Lattice parameter a and minimum direct gap for a set of crystals of space group P3m1 that contain nitrogen

Each of the 10 crystals of space group P3m1 that contain nitrogen in the table was calculated with PBEsol using CP2K 2026.2, and the columns give their lattice parameter a and minimum direct gap.

```
crystal   a (Å)  minimum direct gap (eV)
YInN2     3.730                    0.721
ScIn3N4   3.550                    0.500
LaAlInN3  3.352                    0.563
ScGa2N3   3.273                    1.950
YAlInN3   3.248                    1.920
Al2InN3   3.246                    1.119
HfZnN2    3.231                    2.570
ScAl3N4   3.213                    3.039
AlBPN     3.164                    1.242
Al5GaN6   3.122                    3.155
```

Crystals with a larger lattice parameter a tend to have a smaller minimum direct gap, although the trend is not without exceptions. The trend does not hold for ScGa2N3 and Al2InN3. With 3.273 Å, ScGa2N3 has the larger lattice parameter a (against 3.246 Å for Al2InN3), but its minimum direct gap is larger: 1.950 eV against 1.119 eV.

A further exception is found for HfZnN2 and AlBPN. The lattice parameter a of HfZnN2 is larger (3.231 Å against 3.164 Å), yet its minimum direct gap is larger (2.570 eV against 1.242 eV). If we separate the 5 crystals that contain indium from the others, their mean lattice parameter a is 3.425 Å against 3.201 Å.